Below you will find 18 crystals that contain niobium. Their bulk modulus, shear modulus, longitudinal speed of sound and product of resistivity and mean free path were calculated with PBEsol, and the unnamed code was the program used.

<table>
<tr><th>crystal</th><th>structure</th><th>bulk modulus (GPa)</th><th>shear modulus (GPa)</th><th>longitudinal speed of sound (km/s)</th><th>resistivity × mean free path (×10⁻¹⁶ Ω m²)</th></tr>
<tr><td>TaNb2</td><td>I4/mmm</td><td>190.8</td><td>47</td><td>4.7</td><td>4.5</td></tr>
<tr><td>Nb3W</td><td>Fm-3m</td><td>214.1</td><td>46</td><td>4.9</td><td>4.8</td></tr>
<tr><td>TaNbMo2</td><td>P4/mmm</td><td>240.8</td><td>90</td><td>5.5</td><td>6.6</td></tr>
<tr><td>NbMo3</td><td>P2/m</td><td>255.9</td><td>110</td><td>6.3</td><td>7.6</td></tr>
<tr><td>NbMo2</td><td>I4/mmm</td><td>247.4</td><td>105</td><td>6.3</td><td>8.0</td></tr>
<tr><td>Ti2NbCN2</td><td>P3m1</td><td>300.1</td><td>197</td><td>9.4</td><td>8.3</td></tr>
<tr><td>NbRu2</td><td>I4/mmm</td><td>266.1</td><td>75</td><td>5.8</td><td>8.3</td></tr>
<tr><td>Ti2NbC2N</td><td>I4mm</td><td>294.8</td><td>209</td><td>9.6</td><td>8.7</td></tr>
<tr><td>NbW4</td><td>R-3m</td><td>294.1</td><td>136</td><td>5.3</td><td>8.9</td></tr>
<tr><td>Nb3Cu2</td><td>I4/mmm</td><td>177.4</td><td>63</td><td>5.4</td><td>9.9</td></tr>
<tr><td>NbVC</td><td>I-4m2</td><td>204.1</td><td>72</td><td>6.6</td><td>10.8</td></tr>
<tr><td>TiNbN2</td><td>Pmm2</td><td>301.5</td><td>187</td><td>8.9</td><td>10.8</td></tr>
<tr><td>Nb2CoSi2</td><td>Immm</td><td>221.9</td><td>137</td><td>7.5</td><td>13.5</td></tr>
<tr><td>NbWSiC</td><td>Pmm2</td><td>238.8</td><td>92</td><td>6.1</td><td>13.6</td></tr>
<tr><td>NbSiC2</td><td>R3m</td><td>200.8</td><td>78</td><td>7.8</td><td>13.8</td></tr>
<tr><td>Nb2CuSi2</td><td>Immm</td><td>198.7</td><td>110</td><td>7.0</td><td>14.1</td></tr>
<tr><td>Nb2RuMo</td><td>P4/mmm</td><td>245.2</td><td>98</td><td>6.1</td><td>14.8</td></tr>
<tr><td>Nb2WCN2</td><td>P-6m2</td><td>338.9</td><td>207</td><td>7.6</td><td>24.5</td></tr>
</table>

Looking down the column, Ti2NbC2N has the highest longitudinal speed of sound in the table (9.6 km/s), while TaNb2 has the lowest (4.7 km/s). One trend stands out: when the longitudinal speed of sound is higher, the shear modulus is in most cases higher too.

Looking closely, NbVC and NbW4 do not fit the pattern. The longitudinal speed of sound is 6.6 km/s for NbVC and 5.3 km/s for NbW4, while the shear modulus is 72 GPa for NbVC and 136 GPa for NbW4, so the shear modulus of NbVC is lower. For a further exception, take NbSiC2 and NbMo3. You would expect NbSiC2, with the higher longitudinal speed of sound of 7.8 km/s against 6.3 km/s, to follow the trend. Its shear modulus, however, is lower: 78 GPa for NbSiC2 compared with 110 GPa for NbMo3. The 3 crystals that contain titanium have a mean longitudinal speed of sound of 9.3 km/s. For the others, the mean is 6.2 km/s. Look at Nb2CoSi2 next to Nb2WCN2. Both have about the same longitudinal speed of sound (7.5 km/s against 7.6 km/s), but the shear modulus is 137 GPa for Nb2CoSi2 and 207 GPa for Nb2WCN2.